**The surface energy, electron affinity, mean nearest-neighbour distance and band gap of films with (10-10) faces**

Each of the 8 films with (10-10) faces in the table has its surface energy, electron affinity, mean nearest-neighbour distance and band gap from a calculation with PBE, run in Quantum ESPRESSO.

```
crystal         crystal structure    film  surface energy (J/m²)  electron affinity (eV)  mean nearest-neighbour distance (Å)  band gap (eV)
TiSiC2(10-10)              P6_3mc  11.2 Å                    1.9                   4.299                               1.9073           0.53
MgZnO2(10-10)                R-3m   4.4 Å                    1.7                   3.224                               1.9088           0.93
BP(10-10)                wurtzite   8.3 Å                    1.5                   4.428                               1.9072           0.73
AlP(10-10)               wurtzite  16.8 Å                    0.8                   3.849                               2.3535           1.82
MgS(10-10)                 P6_3mc   7.0 Å                    0.6                   3.852                               2.3979           2.77
Ca2PbF6(10-10)              P-3m1  13.9 Å                    0.5                   1.942                               2.3266           4.79
InP(10-10)               wurtzite  14.6 Å                    0.5                   4.311                               2.5498           0.85
MgTe(10-10)              wurtzite   8.0 Å                    0.3                   3.339                               2.7396           2.49
```

Ca2PbF6(10-10) has the largest band gap in the table, 4.79 eV, and TiSiC2(10-10) has the smallest, at 0.53 eV. In general, the band gap is smaller where the electron affinity is larger, though not in every case. Compare MgS(10-10) with MgZnO2(10-10): a larger electron affinity for MgS(10-10) (3.852 eV against 3.224 eV) comes with a larger band gap (2.77 eV against 0.93 eV).